Calculated band gaps for crystals that contain sulfur

Below are band gaps of 8 crystals that contain sulfur. None of the values is measured. They were computed in the unnamed code with r2SCAN+rVV10. Mean atomic mass comes from the chemical formula, not from the calculations.

| crystal | mean atomic mass (u) | band gap (eV) |
|---|---|---|
| Cu2ZnSnS4 (I-42m) | 55 | 0.3 |
| Li2S (antifluorite) | 15 | 3.8 |
| PbS (Pnma) | 120 | 1.5 |
| SiS2 (I-42d) | 31 | 3.4 |
| GeS2 (I-42d) | 46 | 2.8 |
| Mg2CdS3 (Immm) | 43 | 2.0 |
| MoS2 (3R-MoS2 type) | 53 | 1.0 |
| MnS (F-43m) | 43 | 0.6 |

No crystal here exceeds Li2S in band gap, at 3.8 eV. None falls below Cu2ZnSnS4, at 0.3 eV. The trend is negative. A larger band gap usually comes with a lower mean atomic mass. The trend fails for PbS and MnS. By band gap, PbS is ahead: 1.5 eV against 0.6 eV. By mean atomic mass, the result is higher for PbS: 120 u against 43 u.